### Crystals of space group Cm: Poisson's ratio, Debye temperature and Young's modulus

For each of 9 crystals of space group Cm, the table gives the Poisson's ratio, Debye temperature and Young's modulus as calculated with PBEsol in the unnamed code.

| crystal | Poisson's ratio | elastic Debye temperature (K) | Young's modulus (GPa) |
|---|---|---|---|
| Si4GeSn2C5 | 0.2479 | 601.71 | 231.67 |
| HfTiPb2N4 | 0.3093 | 264.52 | 93.69 |
| AlGa3GeSb2Te | 0.2572 | 264.95 | 75.36 |
| Ge3Sn3Te3Se2S | 0.2274 | 241.18 | 70.39 |
| AlGaInSb3 | 0.2711 | 239.19 | 67.58 |
| Zn3In3As2PTe3 | 0.2969 | 235.34 | 65.73 |
| HgCdSe2 | 0.3709 | 160.31 | 40.03 |
| CuAg2Se2C3SN3 | 0.3840 | 193.93 | 25.09 |
| KLi3Tl2I3Br3 | 0.3113 | 141.75 | 23.09 |

On the whole, a higher Debye temperature goes with a higher Young's modulus. Compare AlGa3GeSb2Te with HfTiPb2N4: the Debye temperature is 264.95 K for AlGa3GeSb2Te and 264.52 K for HfTiPb2N4, so higher for AlGa3GeSb2Te, whereas the Young's modulus of AlGa3GeSb2Te, 75.36 GPa, is lower than that of HfTiPb2N4, 93.69 GPa. The Debye temperature ranges from 141.75 K for KLi3Tl2I3Br3 to 601.71 K for Si4GeSn2C5. The 3 crystals that contain germanium have a mean Debye temperature of 369.28 K, against 205.84 K for the rest. The calculations do not indicate whether all the crystals can be prepared, and some have so far existed only on paper.